## A table of work function and density of states near the Fermi level for films that contain silicon

The table we put together listed the work function and density of states near the Fermi level of 13 films that contain silicon, all calculated with LDA in CP2K 2026.2. The geometries came from an earlier relaxation with PBEsol.

| crystal | crystal structure | film | work function (eV) | DOS within 0.2 eV of the Fermi level (states/eV per atom) |
|---|---|---|---|---|
| CoNi2Si6(10-10) | P-3m1 | 13.1 Å | 4.926 | 0.28 |
| Si3GeC2(100) | I-4m2 | 9.8 Å | 4.602 | 0.13 |
| Si2C(11-20) | P3m1 | 4.8 Å | 5.214 | 0.38 |
| TiSi2(001) | Fddd | 8.5 Å | 3.951 | 0.74 |
| TiVSi2Ge2(110) | F222 | 10.3 Å | 4.301 | 0.67 |
| Si3C(11-20) | R3m | 6.6 Å | 4.870 | 0.33 |
| VSiC2(11-20) | P3m1 | 4.7 Å | 4.856 | 0.39 |
| MoSiGe(110) | I4mm | 9.2 Å | 4.644 | 0.54 |
| ZrTiSi2(010) | P2_1/m | 3.7 Å | 4.261 | 0.74 |
| Si7C(11-20) | R3m | 9.1 Å | 4.987 | 0.25 |
| NiSi(010) | Pmmn | 6.5 Å | 4.952 | 0.35 |
| Ni2SiGe(010) | P2_1/m | 8.4 Å | 4.738 | 0.42 |
| TiSiGe(110) | F222 | 8.4 Å | 4.122 | 0.57 |

We saw density of states near the Fermi level run against work function in the main, so that a larger work function usually went with a lower density of states near the Fermi level. One exception was Si2C(11-20) against Si3GeC2(100). Si2C(11-20) had the larger work function (5.214 eV against 4.602 eV), yet its density of states near the Fermi level was higher, 0.38 states/eV per atom against 0.13 states/eV per atom.